Summary of band gap and electron affinity across films with (111) faces that contain germanium

This table holds band gap and electron affinity of 8 films with (111) faces that contain germanium, each computed with PBEsol using GPAW 26.7.0.

\begin{tabular}{lrrrr}
\hline
crystal & crystal structure & film & band gap (eV) & electron affinity (eV) \\
\hline
Ge4Cl(111) & – & 13 Å, H-capped, Cl at the surface & 0.22 & 5.7 \\
Cs2GeCl6(111) & Fm-3m & 5.9 Å & 2.45 & 4.1 \\
Ge4H(111) & – & 13 Å, H-capped, H at the surface & 0.34 & 4.1 \\
Mg2Ge(111) & antifluorite & 3.7 Å & 0.64 & 2.9 \\
Ge4F(111) & – & 13 Å, H-capped, F at the surface & 0.20 & 6.9 \\
Ge4Br(111) & – & 13 Å, H-capped, Br at the surface & 0.19 & 5.2 \\
Ge(111) & diamond & 19.7 Å, H-capped & 0.23 & 4.1 \\
Mg4Be2Ge3(111) & – & 11 Å, Be at the surface & 0.31 & 4.6 \\
\hline
\end{tabular}

Of all entries, Ge4F(111) has the largest electron affinity at 6.9 eV, while Mg2Ge(111) has the smallest at 2.9 eV. As a rule, though not without exceptions, a crystal with a larger electron affinity has a smaller band gap. The comparison between Ge4Cl(111) and Ge4Br(111) breaks the pattern. The electron affinity is 5.7 eV for Ge4Cl(111) and 5.2 eV for Ge4Br(111), but the band gap of Ge4Cl(111), 0.22 eV, is larger than the 0.19 eV found for Ge4Br(111).